The table lists the volume per atom and density of 17 crystals that contain tin, calculated with PBE+D3(BJ) in GPAW 26.7.0. The values of mean atomic mass were taken from the formulas and were not part of the computed results.

| crystal | mean atomic mass (u) | volume per atom (Å³) | density (g/cm³) |
|---|---|---|---|
| ZnSnN2 (P-6m2) | 53.03 | 14.8 | 6.0 |
| MoSnS4 (P2_1/m) | 57.15 | 19.9 | 4.8 |
| Hf2VSnSe8 (P-3m1) | 96.53 | 23.3 | 6.9 |
| ZrSnSe4 (P2/m) | 87.64 | 25.1 | 5.8 |
| TiSnS4 (P-3m1) | 49.14 | 20.4 | 4.0 |
| SnS2 (P6_3/mmc) | 60.94 | 22.0 | 4.6 |
| GeSn2O2 (I-4m2) | 68.41 | 19.7 | 5.8 |
| ZnSn5O6 (Pmm2) | 62.91 | 17.3 | 6.0 |
| ZrSnS4 (C2/m) | 56.36 | 22.3 | 4.2 |
| TaSn2Se2S4 (P-3m1) | 78.28 | 22.1 | 5.9 |
| ZrHfTiSnS8 (P2/m) | 57.73 | 21.0 | 4.6 |
| WSnSe2S2 (P-6m2) | 87.44 | 20.7 | 7.0 |
| MoSnTeO8 (P3m1) | 42.75 | 16.3 | 4.4 |
| Pt2SnTe6 (P-3m1) | 141.61 | 25.8 | 9.1 |
| ZrSnSe4 (P-3m1) | 87.64 | 24.9 | 5.9 |
| GeSnBi4Te8 (Cm) | 146.29 | 32.3 | 7.5 |
| PtSnS4 (P-3m1) | 73.67 | 20.1 | 6.1 |

On the whole, the volume per atom and the mean atomic mass rose together: crystals whose volume per atom was larger mostly also had a higher mean atomic mass. The trend was broken by ZrSnS4 and PtSnS4: although the volume per atom was larger for ZrSnS4 (22.3 Å³) than for PtSnS4 (20.1 Å³), the mean atomic mass of ZrSnS4 was lower, at 56.36 u against 73.67 u. TiSnS4 and ZnSn5O6 were also an exception: TiSnS4 had the larger volume per atom (20.4 Å³ against 17.3 Å³), yet its mean atomic mass was lower than that of ZnSn5O6 (49.14 u against 62.91 u). Among these crystals, the volume per atom reached its maximum of 32.3 Å³ for GeSnBi4Te8 and its minimum of 14.8 Å³ for ZnSnN2. Averaged over the 3 crystals that contain oxygen, the volume per atom was 17.8 Å³, whereas the average over the rest was 22.5 Å³.